# Table of ionisation energy and band gap: films with (11-20) faces

Listed below are 12 films with (11-20) faces together with their ionisation energy and band gap. The values come from PBEsol calculations performed in Quantum ESPRESSO.

| crystal | crystal structure | film | ionisation energy (eV) | band gap (eV) |
|---|---|---|---|---|
| BaPbS2(11-20) | R-3m | 6.5 Å | 3.62 | 0.6 |
| Na3LiS4(11-20) | P-6m2 | 8.6 Å | 4.14 | 1.3 |
| Si3Ge(11-20) | R3m | 7.8 Å, H-capped | 4.63 | 1.1 |
| SiGe2Sn(11-20) | P3m1 | 6.2 Å, H-capped | 5.01 | 1.8 |
| AlInSbAs(11-20) | R3m | 4.3 Å | 5.17 | 1.4 |
| AlIn4AsP4(11-20) | R3m | 4.1 Å | 5.46 | 1.8 |
| AlAs(11-20) | wurtzite | 10.0 Å | 5.47 | 1.5 |
| Zn5Te3Se2(11-20) | R3m | 4.2 Å | 5.51 | 2.4 |
| Mg2Cd2HgS5(11-20) | R3m | 6.1 Å | 5.86 | 1.9 |
| Mg2Zn3S5(11-20) | R3m | 5.8 Å | 6.07 | 2.8 |
| MgSe(11-20) | wurtzite | 10.5 Å | 6.27 | 2.8 |
| YAlO3(11-20) | R-3c | 10.5 Å | 6.59 | 4.1 |

A higher ionisation energy usually goes with a larger band gap in this table. A case that does not fit is the comparison of AlAs(11-20) (ionisation energy 5.47 eV, band gap 1.5 eV) with SiGe2Sn(11-20) (ionisation energy 5.01 eV, band gap 1.8 eV), where the higher ionisation energy is accompanied by a smaller band gap. The largest band gap in the table belongs to YAlO3(11-20) (4.1 eV), and the smallest to BaPbS2(11-20) (0.6 eV).